**Notes on bismuth-doped crystals that contain selenium: substitution energy, change in volume per atom and distance to the site's neighbours**

We consider 9 bismuth-doped crystals that contain selenium. Their substitution energy, change in volume per atom and distance to the site's neighbours were computed in CP2K at the LDA level and are listed below.

| crystal | crystal structure | defect | substitution energy (eV) | change in volume (%) | mean distance to neighbours (Å) |
|---|---|---|---|---|---|
| Sn3TeSe2 | P-3m1 | Bi-doped, cell of 24 atoms | 0.90 | -0.26 | 3.0570 |
| Mo2TeSe2S | P3m1 | Bi-doped, +1.6% biaxial strain in the (0001) plane, cell of 24 atoms | 1.28 | 0.12 | 2.8516 |
| Se | P3_121 | Bi-doped, −2.25% biaxial strain in the (0001) plane, cell of 27 atoms | 0.02 | 0.34 | 2.7324 |
| TiSn3Se8 | P-3m1 | Bi-doped, cell of 36 atoms | 0.90 | 0.67 | 2.8185 |
| Pb4Se3S | R-3m | Bi-doped, cell of 32 atoms | 1.84 | 0.74 | 3.0498 |
| SnSeS | I4_1md | Bi-doped, cell of 24 atoms | 0.99 | 1.53 | 2.7835 |
| TiMoTe2Se2 | P3m1 | Bi-doped, cell of 24 atoms | 2.25 | 1.56 | 2.8637 |
| MgSc2Se4 | I4_1/amd | Bi-doped, cell of 28 atoms | 3.13 | 2.52 | 2.7432 |
| Sn2TeSeS2 | P3m1 | Bi-doped, −2% biaxial strain in the (0001) plane, cell of 24 atoms | 0.04 | 2.79 | 2.9298 |

In this table, the distance to the site's neighbours and the change in volume per atom show no clear relation.

We treat neutral defects only. The energies assume that atoms are exchanged with the pure elements.